**Computed lattice parameter c, volume per atom and density across crystals of space group P4/mbm**

This table gathers calculated values of lattice parameter c, volume per atom and density for 14 crystals of space group P4/mbm. The calculations used PBEsol and were run in CP2K. Mean atomic masses are taken from the chemical formulas rather than from the calculations.

```
crystal	c (Å)	volume per atom (Å³)	mean atomic mass (u)	density (g/cm³)
WSe3	3.8940	36.4	105	4.800
Y2Pd2Pb	3.6608	22.1	120	8.970
La2InNi2	3.8571	21.9	102	7.731
Y2AgGe2	4.2632	21.4	86	6.697
Lu2Pd2Pb	3.5225	21.0	154	12.149
Lu2AgGe2	4.1566	20.1	121	9.971
Sc2Pd2Pb	3.2827	19.3	102	8.782
SrHfO3	4.1216	13.5	63	7.718
OsRe2B2	3.6552	10.8	117	17.904
RuRe2B2	3.6028	10.7	99	15.377
YB2C2	3.5166	10.0	27	4.457
FeRe2B2	3.4338	9.8	90	15.219
CoRe2B2	3.3977	9.8	91	15.374
LuB2C2	3.3719	9.5	44	7.705
```

Y2AgGe2 shows the largest lattice parameter c in the table, at 4.2632 Å, while Sc2Pd2Pb shows the smallest, at 3.2827 Å. As a general tendency, the volume per atom is larger in crystals whose lattice parameter c is larger. For Lu2AgGe2 and Y2Pd2Pb the pattern is reversed: Lu2AgGe2 leads in lattice parameter c (4.1566 Å against 3.6608 Å), yet its volume per atom is smaller (20.1 Å³ against 22.1 Å³). Likewise, YB2C2 combines a larger lattice parameter c than Sc2Pd2Pb (3.5166 Å compared with 3.2827 Å) with a volume per atom that is smaller (10.0 Å³ compared with 19.3 Å³). The mean lattice parameter c comes to 3.4963 Å across the 6 crystals that contain boron, and to 3.8448 Å across the others.